Table of density, formation energy and mean nearest-neighbour distance for crystals that contain aluminium

Density, formation energy and mean nearest-neighbour distance, calculated with PBE in VASP 6.6.1, for 10 crystals that contain aluminium. Values are below. Mean atomic mass here is a formula value, not an output of the runs.

| crystal | structure | density (g/cm³) | mean atomic mass (u) | formation energy (eV/atom) | mean nearest-neighbour distance (Å) |
|---|---|---|---|---|---|
| Ce2Al2SiGe | Imm2 | 5.49 | 72.5 | −0.59 | 2.693 |
| ZnAl4Pd | I422 | 4.76 | 46.6 | −0.28 | 2.622 |
| AlGa5SbP5 | Cm | 4.06 | 54.4 | −0.37 | 2.401 |
| Sc3AlN | Pm-3m | 3.38 | 35.2 | −1.08 | 2.393 |
| Al3Ga2BAs6 | P3m1 | 4.27 | 56.7 | −0.23 | 2.383 |
| YAl5N6 | P2/m | 4.45 | 25.7 | −1.14 | 2.047 |
| YSc4Al2InN8 | Cm | 4.04 | 34.3 | −1.26 | 2.024 |
| Zn2Al2GaInO8 | Pm | 5.34 | 35.5 | −2.07 | 1.945 |
| LuScAl2O6 | Pmma | 6.17 | 37.0 | −3.25 | 1.942 |
| AlB3P2N2 | Imm2 | 2.15 | 18.7 | −0.27 | 1.710 |

Ce2Al2SiGe has the largest mean nearest-neighbour distance in the table, 2.693 Å. AlB3P2N2 has the smallest, 1.710 Å. Where the mean nearest-neighbour distance is larger, the mean atomic mass is mostly higher as well. YAl5N6 and LuScAl2O6 go against this. Mean nearest-neighbour distance: 2.047 Å for YAl5N6, 1.942 Å for LuScAl2O6. Mean atomic mass: 25.7 u for YAl5N6, 37.0 u for LuScAl2O6. So YAl5N6 has the larger mean nearest-neighbour distance but the lower mean atomic mass.